Table: bulk modulus, longitudinal speed of sound, mean nearest-neighbour distance and Debye temperature of crystals that contain gallium

This table gives calculated values of the bulk modulus, longitudinal speed of sound, mean nearest-neighbour distance and Debye temperature for 17 crystals that contain gallium. All calculations were carried out with GFN1-xTB in tblite 0.8.0.

| crystal | structure | bulk modulus (GPa) | longitudinal speed of sound (km/s) | mean nearest-neighbour distance (Å) | elastic Debye temperature (K) |
|---|---|---|---|---|---|
| AlGa2P3 | P3m1 | 69.22 | 6.066 | 2.4203 | 402 |
| Al3GaAs2P2 | Pm | 66.68 | 5.699 | 2.3894 | 372 |
| AlGaAsP | I2_12_12_1 | 65.48 | 5.406 | 2.4040 | 353 |
| Ga10SbAsP8 | Pm | 66.18 | 5.274 | 2.4471 | 343 |
| ScAlGa2In4N8 | C2 | 85.36 | 4.667 | 1.9963 | 333 |
| Al3Ga2As4P | Imm2 | 64.00 | 5.061 | 2.4211 | 323 |
| Ga3InAs2P2 | Fmm2 | 66.61 | 4.802 | 2.4462 | 300 |
| GaAlAs2 | I-42d | 61.46 | 4.726 | 2.4378 | 298 |
| Al2Ga6As7P | P3m1 | 55.44 | 4.539 | 2.4555 | 294 |
| AlGa2As3 | Cc | 58.65 | 4.589 | 2.4436 | 293 |
| Ga4SbAs2P | I-42m | 59.64 | 4.496 | 2.4850 | 279 |
| Al2Ga3InAs5P | Cm | 57.04 | 4.439 | 2.4271 | 277 |
| Al2Ga2SbAs3 | Cm | 60.29 | 4.441 | 2.4617 | 263 |
| AlGa3SbAs3 | Amm2 | 57.85 | 4.326 | 2.4975 | 261 |
| Ga4SbAs3 | Amm2 | 55.88 | 4.213 | 2.5157 | 256 |
| AlGaInAs3 | P1 | 40.12 | 3.645 | 2.4256 | 236 |
| Ga3InSbAs3 | Cm | 59.45 | 4.071 | 2.4929 | 235 |

Of the crystals in the table, Ga4SbAs3 has the largest mean nearest-neighbour distance (2.5157 Å) and ScAlGa2In4N8 the smallest mean nearest-neighbour distance (1.9963 Å). As the Debye temperature becomes higher, the mean nearest-neighbour distance mostly becomes smaller, with some exceptions. Al2Ga6As7P and AlGaInAs3 go against this tendency. The Debye temperature is higher for Al2Ga6As7P (294 K) than for AlGaInAs3 (236 K), whereas the mean nearest-neighbour distance of Al2Ga6As7P, 2.4555 Å, is larger than that of AlGaInAs3, 2.4256 Å.